## Maximum atomic spin moments across crystals that contain sulfur

Values for maximum atomic spin moments of 12 crystals that contain sulfur come from LDA calculations run in CP2K. Relaxation was done separately, with rVV10. Mean atomic mass comes straight from the formula, not from the calculations. Some of these crystals exist only on paper, and calculations of this kind can't show which of them can be made.

| crystal | structure | max. spin moment of an atom (μB) | mean atomic mass (u) |
|---|---|---|---|
| NiPS4 | C2/m | 0.00 | 36 |
| ZrMoS4 | P2/m | 0.00 | 53 |
| CoC2S2N2 | C2/m | 0.80 | 25 |
| VSnS4 | C2/m | 0.86 | 50 |
| Ga2CoS4 | P-3m1 | 0.90 | 47 |
| NiPS3 | C2/m | 1.03 | 37 |
| VGe2PS5 | P3m1 | 2.10 | 43 |
| VGe2AsS5 | P3m1 | 2.29 | 48 |
| VGe2SbS5 | P3m1 | 2.36 | 53 |
| VGe2BiS5 | P3m1 | 2.39 | 63 |
| FePS3 | C2/m | 3.50 | 37 |
| MnGa2S4 | P-3m1 | 4.59 | 46 |

Sorting by the mean atomic mass does not sort the maximum atomic spin moment in any clear way.